### Debye temperature, mean nearest-neighbour distance and shear modulus for crystals of space group P2_1/m

Calculations with SevenNet-l3i5 in SevenNet 0.13.0 provided the Debye temperature, mean nearest-neighbour distance and shear modulus for the 11 crystals of space group P2_1/m in the following table.

\begin{tabular}{lrrr}
\hline
crystal & elastic Debye temperature (K) & mean nearest-neighbour distance (Å) & shear modulus (GPa) \\
\hline
CoNiB2 & 582.5 & 1.963 & 87.4 \\
ZrHfO4 & 329.6 & 2.072 & 39.4 \\
TaNb3N4 & 477.8 & 2.145 & 97.9 \\
MnCoB2 & 657.1 & 1.957 & 109.1 \\
YSc2N3 & 707.5 & 2.270 & 120.9 \\
MgMnCo2Ag2 & 291.2 & 2.514 & 35.4 \\
SiGeSnN4 & 475.4 & 1.823 & 55.5 \\
ZrHfSe4 & 224.8 & 2.716 & 25.7 \\
HfTi2N3 & 599.6 & 2.139 & 130.9 \\
VCo2PdSi2 & 410.7 & 2.342 & 59.5 \\
ZrHfS4 & 312.7 & 2.574 & 35.8 \\
\hline
\end{tabular}

In general, a higher shear modulus goes with a higher Debye temperature in this table, though not in every case. Compared with CoNiB2, TaNb3N4 has the higher shear modulus (97.9 GPa against 87.4 GPa), but its Debye temperature, 477.8 K, is lower than the 582.5 K of CoNiB2. Split by whether they contain zirconium, the crystals give mean values of Debye temperature of 289.0 K for the 3 that do and 525.2 K for those that do not.